Elastic constant C12, lattice parameter c and shear modulus across crystals of the NiAs type

For 14 crystals of the NiAs type we calculated the elastic constant C12, lattice parameter c and shear modulus with PBEsol in VASP 6.6.1, and the results are gathered in the table below.

```
crystal	C12 (GPa)	c (Å)	shear modulus (GPa)
InI	13.7	8.495	5.0
AlI	4.6	8.583	7.8
CdS	68.4	6.374	16.3
SiSn	50.2	6.998	25.3
LaI	28.5	9.450	35.9
NiBi	76.8	5.169	44.2
ZnCu	111.0	8.291	48.1
NiAs	133.5	4.952	53.5
CoTe	99.7	5.201	59.1
CoBi	89.6	5.248	60.3
AlRh	102.1	7.844	75.1
CoSb	120.4	5.123	76.2
TiS	98.1	6.412	104.5
NbS	140.1	6.600	111.3
```

Sorting the table by shear modulus shows the elastic constant C12 mostly rising with it, so crystals with a higher shear modulus usually have a higher elastic constant C12. One exception to this is TiS, which has a higher shear modulus than NiAs (104.5 GPa against 53.5 GPa), yet its elastic constant C12 of 98.1 GPa is lower than the 133.5 GPa of NiAs.